Table of volume per atom and density for crystals that contain titanium

Calculations with SevenNet-0 in SevenNet gave the volume per atom and density of the 7 crystals that contain titanium shown below. Mean atomic masses are taken from the formulas, not from the calculations.

```
crystal     structure  mean atomic mass (u)  volume per atom (Å³)  density (g/cm³)
TiVO3             R-3                 29.36                10.928              4.5
HfTiSi2O8         I-4                 34.21                 9.464              6.0
KLaTi2O6       P4/mmm                 36.97                12.226              5.0
TiNiSi          P-62m                 44.88                13.127              5.7
Zr2TiMoSi8         P2                 45.91                15.169              5.0
TiNbCu2          P4mm                 66.97                14.702              7.6
TiIn           P4/mmm                 81.34                19.179              7.0
```

- TiIn shows the largest volume per atom of the set, 19.179 Å³, and HfTiSi2O8 the smallest, 9.464 Å³.
- The mean atomic mass and the volume per atom broadly increase together across the table.
- Compare HfTiSi2O8 and TiVO3. The mean atomic mass is higher for HfTiSi2O8 (34.21 u) than for TiVO3 (29.36 u), while the volume per atom is smaller for HfTiSi2O8 (9.464 Å³) than for TiVO3 (10.928 Å³).
- Dividing the table by whether the crystals contain oxygen gives 3 crystals with a mean volume per atom of 10.873 Å³ and a remainder with a mean of 15.544 Å³.